### Crystals of four elements: minimum direct gaps

We calculated the minimum direct gaps of 20 crystals of four elements. The method was LDA, and the program was GPAW 26.7.0. Structural relaxation was done separately, using HSE06. The column for mean atomic mass needs no calculation. The formula of each crystal determines it.

| crystal | minimum direct gap (eV) | mean atomic mass (u) |
|---|---|---|
| Al3Si5N9O (Pbcm) | 1.62 | 20.19 |
| AlBPN (P3m1) | 1.38 | 20.69 |
| MgScNO (P4/mmm) | 0.77 | 24.82 |
| Y3Si5N9O (Pbcm) | 2.87 | 30.51 |
| Mg2GeSnO6 (C2/m) | 2.46 | 33.59 |
| YMgNO (P4/mmm) | 0.99 | 35.80 |
| KMg4As2P (P4/mmm) | 1.33 | 39.64 |
| Y2CdSiO6 (R-3) | 3.96 | 41.43 |
| SrGeTeO6 (P312) | 3.43 | 42.65 |
| LaLuAl2O6 (P4/mmm) | 3.60 | 46.38 |
| In2CdSiO6 (R-3) | 1.43 | 46.61 |
| LuMgNO (P4/mmm) | 0.80 | 57.32 |
| BaSrSnO4 (Cmc2_1) | 2.80 | 58.24 |
| Lu2CdSiO6 (R-3) | 3.60 | 58.64 |
| HfGeN2O (Cc) | 3.36 | 59.03 |
| GaCd2AgS4 (I-42m) | 0.74 | 66.33 |
| AlAgHg2S4 (I-42m) | 0.42 | 83.03 |
| Au2SiPbS4 (I222) | 1.54 | 94.68 |
| ZnSnPbSe3 (P3m1) | 1.14 | 104.70 |
| CsRbPb2Br6 (P4/mmm) | 1.50 | 111.22 |

The data give no sign of a systematic connection between minimum direct gap and mean atomic mass. The minimum direct gap of Y2CdSiO6 is the largest in this set, at 3.96 eV. At the other end, AlAgHg2S4 has a minimum direct gap of 0.42 eV. Of the crystals listed, 3 contain germanium. These have a mean minimum direct gap of 3.08 eV, compared with 1.79 eV for the remainder.